The formation energy, bulk modulus and volume per atom below are computed values. We got them with PET-MAD-S 1.6 in UPET, for 10 crystals that contain germanium.

```
crystal     structure  formation energy (eV/atom)  bulk modulus (GPa)  volume per atom (Å³)
Ge3SnSe4         C2/m                      -0.202                50.6                 23.79
GePb2C            R3m                       0.972                54.0                 25.26
Ge7Sn            P3m1                       0.041                55.9                 24.57
Zr4Si3Ge         P2/m                      -0.579               102.1                 18.79
ZrTiSi2Ge2         C2                      -0.451               110.9                 16.26
Si12GeC3           R3                       0.402               114.6                 14.68
Ta2WGe6          C222                      -0.061               150.7                 15.58
VWGe4            C2/m                       0.029               156.4                 14.70
WSiGe            I4mm                      -0.062               188.9                 14.18
Si4GePbN8         R3m                      -0.379               235.1                  9.64
```

The bulk modulus runs from 50.6 GPa for Ge3SnSe4 up to 235.1 GPa for Si4GePbN8. Put the volume per atom next to the bulk modulus. Mostly, when one goes up, the other goes down. The trend isn't perfect. Compare GePb2C with Ge3SnSe4. Volume per atom: 25.26 Å³ and 23.79 Å³. Bulk modulus: 54.0 GPa and 50.6 GPa. So GePb2C has the larger volume per atom, but its bulk modulus is higher. Now group them. Crystals that contain tungsten: 3 of them, mean bulk modulus 165.3 GPa. All the others: mean bulk modulus 103.3 GPa.